Calculated Fermi velocity and density of states near the Fermi level of crystals of three elements

We calculate the Fermi velocity and density of states near the Fermi level of 12 crystals of three elements with revPBE, using FLEUR MaX-R8.1, and collect the values in the table below. A relaxation with PBEsol provides the crystal structures used here. The mean atomic mass is given by the formula and is not a calculated result.

| crystal | structure | mean Fermi velocity (×10⁵ m/s) | DOS within 0.2 eV of the Fermi level (states/eV per atom) | mean atomic mass (u) |
|---|---|---|---|---|
| NiCuPt | P3m1 | 3.2 | 1.16 | 105.8 |
| CoNiCu | I4mm | 3.3 | 0.85 | 60.4 |
| ZrVN2 | P4/mmm | 4.0 | 0.70 | 42.5 |
| ZrMoN2 | P4/mmm | 5.2 | 0.63 | 53.8 |
| ZrSiGe2 | P-4m2 | 3.0 | 0.57 | 66.1 |
| InCdGe | half-Heusler | 8.5 | 0.57 | 100.0 |
| HfMoSi | P3m1 | 4.2 | 0.52 | 100.8 |
| InNiCu | I4mm | 7.0 | 0.48 | 79.0 |
| AlCu2Au | Pmmm | 9.5 | 0.31 | 87.8 |
| Al2RhOs | Heusler | 8.3 | 0.30 | 86.8 |
| PtIrSi | half-Heusler | 10.6 | 0.29 | 138.5 |
| HfTaC2 | P4/mmm | 8.0 | 0.27 | 95.9 |

Where the Fermi velocity is higher, the density of states near the Fermi level is mostly lower. Compared with HfTaC2, AlCu2Au has a higher Fermi velocity, 9.5 ×10⁵ m/s against 8.0 ×10⁵ m/s, but a density of states near the Fermi level that is higher, 0.31 states/eV per atom against 0.27 states/eV per atom. Averaged over the 3 crystals that contain nickel, the density of states near the Fermi level is 0.83 states/eV per atom, compared with 0.46 states/eV per atom for the rest.